For 12 crystals of three elements, we calculated the densities of states near the Fermi level with RPBE as implemented in SIESTA. The geometries come from an earlier relaxation with PBEsol. The calculations do not provide the mean atomic mass. It is obtained from the formula of each crystal.

| crystal | structure | mean atomic mass (u) | DOS within 0.2 eV of the Fermi level (states/eV per atom) |
|---|---|---|---|
| In2Ni3S2 | R-3m | 67 | 0.46 |
| AgAuSn | I4/mmm | 141 | 0.34 |
| Hf4TiN5 | I4/mmm | 83 | 0.35 |
| Al4PtRh | P4/mmm | 68 | 0.43 |
| TaNbS5 | Amm2 | 62 | 0.56 |
| NaMoO2 | R-3m | 38 | 0.27 |
| Ti2NbRu3 | P4/mmm | 82 | 0.54 |
| YFeSi | P4/nmm | 58 | 0.90 |
| TaNbCo6 | P4/mmm | 78 | 0.97 |
| Ti2CO | R-3m | 31 | 0.42 |
| Co3PdB2 | Fmm2 | 51 | 1.15 |
| PdIrGe | P4/nmm | 124 | 0.67 |

No consistent trend connects the mean atomic mass with the density of states near the Fermi level in this table. Of all crystals listed, Co3PdB2 has the highest density of states near the Fermi level (1.15 states/eV per atom), while NaMoO2 has the lowest density of states near the Fermi level (0.27 states/eV per atom).